**Table of mean nearest-neighbour distance, density and band gap for crystals that contain aluminium**

Calculated values of mean nearest-neighbour distance, density and band gap for 8 crystals that contain aluminium follow. Method: HISS, program: the unnamed code. Mean atomic mass needs no calculation. The formula fixes it.

\begin{tabular}{lrrrrr}
\hline
crystal & structure & mean nearest-neighbour distance (Å) & density (g/cm³) & mean atomic mass (u) & band gap (eV) \\
\hline
Al2Au2SeS3 & C2 & 2.308 & 6.0 & 77.88 & 2.94 \\
TiAlAg2 & P4/mmm & 2.800 & 7.1 & 72.65 & 0.00 \\
ZrHfTiAlN & Pmma & 2.306 & 7.5 & 71.71 & 0.00 \\
Al2Ag2SeS3 & C2 & 2.346 & 4.2 & 55.61 & 3.51 \\
MnAlCu2 & Heusler & 2.612 & 6.3 & 52.25 & 0.00 \\
V12Al3Sn & Fm-3 & 2.467 & 6.1 & 50.68 & 0.00 \\
AlGa2Cu3O6 & C2/m & 1.875 & 6.0 & 37.76 & 3.84 \\
TiAl2 & Cmcm & 2.731 & 3.6 & 33.94 & 0.00 \\
\hline
\end{tabular}

As a rule, the entries with larger band gaps show smaller mean nearest-neighbour distances. The trend breaks for Al2Ag2SeS3 and ZrHfTiAlN. Although the band gap of Al2Ag2SeS3 is larger, at 3.51 eV against 0.00 eV, its mean nearest-neighbour distance of 2.346 Å is larger than the 2.306 Å of ZrHfTiAlN. TiAlAg2 has the largest mean nearest-neighbour distance in the table, 2.800 Å, and AlGa2Cu3O6 the smallest, 1.875 Å.

These results say nothing about whether each crystal can be made. Some exist only on paper so far.